## Formation energy, density and volume per atom of crystals of space group Imm2

Below are formation energy, density and volume per atom for 11 crystals of space group Imm2. The values come from PET-MAD-S 1.6 calculations run in UPET.

| crystal | formation energy (eV/atom) | density (g/cm³) | volume per atom (Å³) |
|---|---|---|---|
| ZrHfTiN3 | −1.94 | 8.90 | 11.18 |
| Zr3Hf3N8 | −1.89 | 8.21 | 13.31 |
| Ta3NbN4 | −1.36 | 13.33 | 10.77 |
| YSc2In2N5 | −1.24 | 6.34 | 12.53 |
| Nb2AsP | −0.94 | 7.22 | 16.76 |
| SrSn2PbSe6 | −0.70 | 5.90 | 28.30 |
| Al3SbP2 | −0.52 | 3.16 | 23.18 |
| WSnTe2S2 | −0.38 | 6.13 | 28.07 |
| Ga3AsPN | −0.30 | 5.16 | 17.66 |
| Hg3Pb2Te4Se | −0.27 | 7.15 | 37.28 |
| Si5Ge | 0.00 | 2.87 | 20.56 |

Formation energy and density tend to move in opposite directions. A higher formation energy usually comes with a lower density. Against the trend, Hg3Pb2Te4Se has a higher formation energy than SrSn2PbSe6, −0.27 eV/atom against −0.70 eV/atom, and a density that is higher, 7.15 g/cm³ against 5.90 g/cm³. Of all entries, Si5Ge shows the highest formation energy (0.00 eV/atom) and ZrHfTiN3 the lowest (−1.94 eV/atom). Averaged over the 5 crystals that contain nitrogen, the formation energy comes to −1.35 eV/atom. Over the others it comes to −0.47 eV/atom.